The table below lists the density, effective hole mass, minimum direct gap and effective electron mass of 8 crystals of space group Ima2 that contain oxygen, all calculated with PBEsol in VASP.

```
crystal    density (g/cm³)  hole mass (mₑ)  minimum direct gap (eV)  electron mass (mₑ)
MgZn2CdO4            5.109            0.55                     0.88                0.19
NbAgSO2              5.877            0.75                     1.07                1.57
MgZnO2               4.261            0.79                     1.74                0.25
In2Pb2O5             8.321            1.17                     1.14                0.41
TeSeO4               4.879            1.29                     2.85                0.46
MgZn2GeO4            4.513            2.22                     1.17                0.79
GaBSeO2              4.433            2.46                     1.64                0.36
CO2                  2.634            2.86                     7.11                1.06
```

In2Pb2O5 has the highest density in the table, at 8.321 g/cm³, and CO2 the lowest, at 2.634 g/cm³. There is a clear tendency here for a higher density to come with a smaller minimum direct gap. Compare In2Pb2O5 with MgZn2CdO4. In2Pb2O5 has a higher density, 8.321 g/cm³ against 5.109 g/cm³, and still its minimum direct gap, at 1.14 eV, is larger than that of MgZn2CdO4, at 0.88 eV.